I calculated the band gaps of 6 crystals of space group Pmma with LDA in Quantum ESPRESSO, and the results are in the table below. The relaxation of the structures was done separately, with PBE+D3(BJ), before these calculations. I added the mean atomic mass for comparison. It comes from the formula, not from the calculations.

```
crystal	band gap (eV)	mean atomic mass (u)
WMoSe4	0.725	99.28
WMoS4	0.697	68.01
MoTeSe	0.562	100.84
ReMoS4	0.000	68.40
NbMoSe4	0.000	84.12
TiMoSe4	0.000	76.62
```

Comparing the band gap with the mean atomic mass, there is no clear relation between them for this set of crystals.